The elastic constant C11, elastic constant C12, shear modulus and elastic constant C33 of crystals that contain silver, as calculated

Below are the elastic constant C11, elastic constant C12, shear modulus and elastic constant C33 of 6 crystals that contain silver, all calculated with AM05 in SIESTA.

```
crystal             C11 (GPa)  C12 (GPa)  shear modulus (GPa)  C33 (GPa)
InCd2AgSe4 (I-42m)       64.3       48.8                14.55         65
Mg2GaAgTe4 (I-42m)       49.6       34.6                13.25         50
NaAg2 (P6/mmm)          104.9       51.0                13.02        127
Rb3K3Ag2O2 (P-4m2)       36.5        7.9                11.12         36
AgAu3O2 (R-3m)          125.3       75.0                 9.82        103
Cu3AgO2 (R-3m)          110.9       72.3                 8.32        131
```

On the whole, the elastic constant C33 rises with the elastic constant C12 in this table. AgAu3O2 and NaAg2 go the other way. The elastic constant C12 is 75.0 GPa for AgAu3O2 and 51.0 GPa for NaAg2, so higher for AgAu3O2, but the elastic constant C33 of AgAu3O2 is lower, 103 GPa against 127 GPa. Cu3AgO2 has the highest elastic constant C33 in the table, at 131 GPa, and Rb3K3Ag2O2 the lowest, at 36 GPa.

Whether all of these crystals can be made is not something these calculations tell us. Some are known only on paper.